For 11 single layers, the minimum direct gap and mean nearest-neighbour distance were obtained from PBEsol calculations in VASP 6.6.1 and are collected in the following table.

<table>
<tr><th>crystal</th><th>minimum direct gap (eV)</th><th>mean nearest-neighbour distance (Å)</th></tr>
<tr><td>SrPbPI</td><td>1.171</td><td>2.97</td></tr>
<tr><td>SrSnI2F2</td><td>2.473</td><td>2.76</td></tr>
<tr><td>InSb3Se6</td><td>1.020</td><td>2.76</td></tr>
<tr><td>In4Te2SeS</td><td>0.965</td><td>2.69</td></tr>
<tr><td>AlGaIn4Se6</td><td>1.900</td><td>2.53</td></tr>
<tr><td>Ga6Se5S</td><td>2.307</td><td>2.41</td></tr>
<tr><td>Al2GaIn3S6</td><td>2.146</td><td>2.41</td></tr>
<tr><td>TiS2</td><td>1.004</td><td>2.40</td></tr>
<tr><td>MgGeSn2O4</td><td>2.513</td><td>2.06</td></tr>
<tr><td>SiSnCS</td><td>1.100</td><td>2.01</td></tr>
<tr><td>ScAlO3</td><td>2.196</td><td>1.90</td></tr>
</table>

The largest minimum direct gap in the table is found for MgGeSn2O4 (2.513 eV), and the smallest for In4Te2SeS (0.965 eV). For the crystals in the table, the minimum direct gap gives no clear indication of the mean nearest-neighbour distance. Nearly the same minimum direct gap is calculated for SrSnI2F2 (2.473 eV) and MgGeSn2O4 (2.513 eV), while the values of the mean nearest-neighbour distance, 2.76 Å and 2.06 Å, are clearly different.